This table covers 14 crystals of two elements. For each, it gives the volume per atom, basal-plane product of resistivity and mean free path and Drude plasma energy. We calculated them with PBEsol in the unnamed code.

```
crystal	structure	volume per atom (Å³)	basal-plane product of resistivity and mean free path (×10⁻¹⁶ Ω m²)	Drude plasma energy (eV)
AgO	P4_2/mmc	14.287	21.07	3.403
CsAu2	P6/mmm	31.910	20.87	3.890
Zr2N	CdI2 type	15.957	9.87	4.056
TiCu	P4/nmm	13.819	9.30	4.461
Pt3Mo	I4/mmm	14.923	7.43	5.305
Al3Ni2	P-3m1	13.485	11.74	5.376
IrMo	P-3m1	14.731	5.94	6.482
TaAu3	P4/mmm	17.011	7.35	6.606
WB2	R-3m	9.051	9.44	6.740
NbMo2	I4/mmm	15.998	7.63	7.457
NiRu	P4/mmm	11.917	4.29	7.514
InCu5	R32	12.851	9.23	7.888
InAg3	P-3m1	18.197	9.27	8.178
Ag3Sn	P-3m1	18.795	8.93	8.261
```

In this table, the volume per atom of CsAu2 is the largest, at 31.910 Å³. That of WB2 is the smallest, at 9.051 Å³. Knowing the basal-plane product of resistivity and mean free path of a crystal here says little about its volume per atom. The basal-plane product of resistivity and mean free path of WB2 (9.44 ×10⁻¹⁶ Ω m²) is close to that of InAg3 (9.27 ×10⁻¹⁶ Ω m²). The volume per atom is not. It is 9.051 Å³ for WB2 and 18.197 Å³ for InAg3.